Table of defect formation energy and gap between filled and empty levels for point defects in crystals that contain lead

Calculations with PBEsol in SIESTA 5.4.2 give the defect formation energy and gap between filled and empty levels of the 13 point defects in crystals that contain lead listed below.

```
crystal	crystal structure	defect	defect formation energy (eV)	gap between filled and empty levels (eV)
Pb5Te2Se3	R-3m	Cu interstitial, cell of 31 atoms	1.5	0.00
SnPbSe2	Cm	Se-on-Pb antisite (site 3 of 3), cell of 24 atoms	2.3	0.00
BaTi2PbO6	P4mm	Pb interstitial, cell of 31 atoms	7.9	0.00
Pb2SeS	R-3m	Li interstitial, cell of 29 atoms	-0.1	0.00
SnPbTeSe	R3m	Te vacancy, cell of 27 atoms	1.7	0.00
PbS	rock salt	O interstitial, cell of 33 atoms	-0.4	0.17
PbCl2	fluorite	Cu interstitial, cell of 25 atoms	2.7	0.22
WMoPb2O8	I-4	H interstitial, cell of 25 atoms	0.8	0.34
SnPb4Te3S2	R-3m	S-on-Te antisite (site 1 of 2), cell of 30 atoms	-0.5	0.34
Pb5SeS4	R-3m	S interstitial, cell of 31 atoms	1.5	0.41
Mg3Pb2As2O2	I4/mmm	Mg interstitial, cell of 37 atoms	2.3	0.44
Pb3TeSeS	P3m1	Se-on-Pb antisite (next to 3 S and 3 Se), cell of 24 atoms	2.5	0.50
SnPbO3	R3c	Pb-on-Sn antisite, cell of 30 atoms	2.8	1.14
```

Sorting by defect formation energy leaves the gap between filled and empty levels without a recognisable pattern. All defects are taken as neutral. Their energies are given for atoms exchanged with the pure elements.